# Ionisation energy and electron affinity across a set of films that contain mercury

The following table summarises calculated ionisation energy and electron affinity for 8 films that contain mercury, obtained with revTPSS in VASP. The crystal structures used here had been relaxed beforehand with PBEsol.

| crystal | crystal structure | film | ionisation energy (eV) | electron affinity (eV) |
|---|---|---|---|---|
| Na4HgP2(11-20) | R-3m | 12.4 Å | 3.502 | 2.68 |
| MgHgTeSe(11-20) | P3m1 | 6.7 Å | 5.710 | 3.98 |
| CdHgTeSe(11-20) | R3m | 8.9 Å | 5.274 | 4.11 |
| HgTe(110) | – | 12 Å, Te at the surface | 4.830 | 4.31 |
| Hg2SeS(11-20) | P3m1 | 8.5 Å | 5.567 | 4.58 |
| Hg5Te3Se2(110) | – | 12 Å, Se at the surface | 5.080 | 4.75 |
| HgS(10-10) | P6_3mc | 10.8 Å | 4.984 | 4.96 |
| Hg5Te3S2(110) | – | 12 Å, S at the surface | 5.161 | 5.02 |

Among all entries, the largest electron affinity is found for Hg5Te3S2(110) and the smallest electron affinity for Na4HgP2(11-20), with values of 5.02 eV and 2.68 eV respectively. The ionisation energy and the electron affinity do not appear to be related in any consistent way for these crystals.